Outward shift of the neighbours, defect formation energy and maximum shift of a host atom in a set of point defects in crystals that contain molybdenum

The table below lists the outward shift of the neighbours, defect formation energy and maximum shift of a host atom of 8 point defects in crystals that contain molybdenum, all calculated with PET-OMat-S+D3(BJ) in UPET.

\begin{tabular}{lrrrrr}
\hline
crystal & crystal structure & defect & mean outward shift of neighbours (Å) & defect formation energy (eV) & max. shift of a host atom (Å) \\
\hline
WMoTe2S2 & Pmn2\_1 & Te-on-W antisite, cell of 24 atoms & 0.17 & 3.4 & 0.591 \\
Li2Mo6P3Cl3 & Pm & Cl-on-Mo antisite (site 2 of 6), cell of 28 atoms & 0.06 & 1.2 & 0.465 \\
Mo2TeS3 & P3m1 & S-on-Mo antisite (next to 3 S and 3 Te), cell of 24 atoms & 0.09 & 3.8 & 0.111 \\
W2MoTeS5 & Cm & S vacancy (site 2 of 5), cell of 26 atoms & 0.01 & 3.4 & 0.071 \\
WMoS4 & P-6m2 & Mo vacancy, +3\% biaxial strain in the (0001) plane, cell of 23 atoms & 0.01 & 6.6 & 0.039 \\
Mo2TeSe3 & P3m1 & Te vacancy, cell of 23 atoms & -0.01 & 2.5 & 0.032 \\
WMo3Se8 & P-6m2 & W-on-Mo antisite (site 1 of 2), cell of 48 atoms & 0.00 & 0.4 & 0.006 \\
W3MoS8 & P-6m2 & Mo-on-W antisite (site 1 of 2), cell of 48 atoms & 0.00 & -0.2 & 0.005 \\
\hline
\end{tabular}

On the whole, the maximum shift of a host atom goes up with the outward shift of the neighbours: where the outward shift of the neighbours is larger, the maximum shift of a host atom tends to be larger too. The tendency does not hold everywhere. Compare the Mo-on-W antisite in W3MoS8 and the Te vacancy in Mo2TeSe3: the outward shift of the neighbours is 0.00 Å for the Mo-on-W antisite in W3MoS8 and -0.01 Å for the Te vacancy in Mo2TeSe3, while the maximum shift of a host atom is 0.005 Å for the Mo-on-W antisite in W3MoS8 and 0.032 Å for the Te vacancy in Mo2TeSe3, so the maximum shift of a host atom of the Mo-on-W antisite in W3MoS8 is smaller. The maximum shift of a host atom spans from 0.005 Å for the Mo-on-W antisite in W3MoS8 to 0.591 Å for the Te-on-W antisite in WMoTe2S2.